## Overview of gap between filled and empty levels and maximum atomic spin moment in point defects in crystals that contain oxygen

The table lists the gap between filled and empty levels and maximum atomic spin moment of 10 point defects in crystals that contain oxygen, calculated with PBEsol+D3(BJ) in VASP. The crystal structures were relaxed beforehand with a different method, r2SCAN.

```
crystal   crystal structure                            defect  gap between filled and empty levels (eV)  max. spin moment of an atom (μB)
PbO2                   Pa-3         N-doped, cell of 48 atoms                                     0.000                             0.615
Si3GeO8                  C2  F interstitial, cell of 25 atoms                                     0.756                             0.519
MgO                wurtzite                           2.78% N                                     0.453                             0.497
Na3ClO                Pm-3m      Na vacancy, cell of 34 atoms                                     0.023                             0.279
MgZn2O3                Pmm2                          6.25% Ag                                     0.000                             0.278
InGaZnO4                R3m         P-doped, cell of 28 atoms                                     0.000                             0.255
CO2                P4_12_12                            25% Sb                                     0.000                             0.222
SiGeN2O                  Cm        Sb-doped, cell of 35 atoms                                     0.362                             0.218
MgO2                   Pa-3                           3.12% B                                     0.000                             0.124
K6Si2O7              P2_1/c  H interstitial, cell of 31 atoms                                     0.026                             0.098
```

Sorting by maximum atomic spin moment gives no clear order in gap between filled and empty levels.